### Calculated density of states near the Fermi level, maximum shift of a host atom and outward shift of the neighbours for point defects in crystals that contain scandium

Below are density of states near the Fermi level, maximum shift of a host atom and outward shift of the neighbours for 10 point defects in crystals that contain scandium. All numbers come from r2SCAN calculations run in the unnamed code.

| crystal | crystal structure | defect | DOS within 0.4 eV of the Fermi level (states/eV per atom) | max. shift of a host atom (Å) | mean outward shift of neighbours (Å) |
|---|---|---|---|---|---|
| Y2Sc3N5 | R-3m | Sc vacancy (site 2 of 2), cell of 39 atoms | 0.260 | 0.15 | 0.15 |
| ScC | rock salt | Sc vacancy, cell of 53 atoms | 0.680 | 0.14 | 0.14 |
| ScNbC2 | R-3m | Nb vacancy, −0.5% biaxial strain in the (0001) plane, cell of 27 atoms | 0.343 | 0.13 | 0.12 |
| Sc5N4 | R-3m | N vacancy (site 1 of 2), cell of 35 atoms | 0.371 | 0.08 | 0.07 |
| Y3Sc2InP6 | P3m1 | Y vacancy (site 3 of 3), cell of 47 atoms | 0.262 | 0.08 | 0.05 |
| LaScPd6 | P4/mmm | Sc-on-Pd antisite (next to 8 Pd and 4 Sc), cell of 32 atoms | 0.228 | 0.20 | 0.03 |
| ScInTe2 | R3m | In vacancy, cell of 27 atoms | 0.154 | 0.10 | 0.00 |
| ScPd6Sb | P4/mmm | Sc vacancy, cell of 31 atoms | 0.487 | 0.04 | -0.01 |
| ScAgSn | P-62m | Sc vacancy, cell of 26 atoms | 0.373 | 0.23 | -0.02 |
| Lu3ScS4 | Pm-3m | S vacancy (next to 6 Lu), cell of 31 atoms | 0.481 | 0.08 | -0.08 |

Between the S vacancy in Lu3ScS4 (-0.08 Å) and the Sc vacancy in Y2Sc3N5 (0.15 Å) lies the whole spread of outward shift of the neighbours in this table. Plotted against each other, maximum shift of a host atom and outward shift of the neighbours show no clear pattern for these crystals.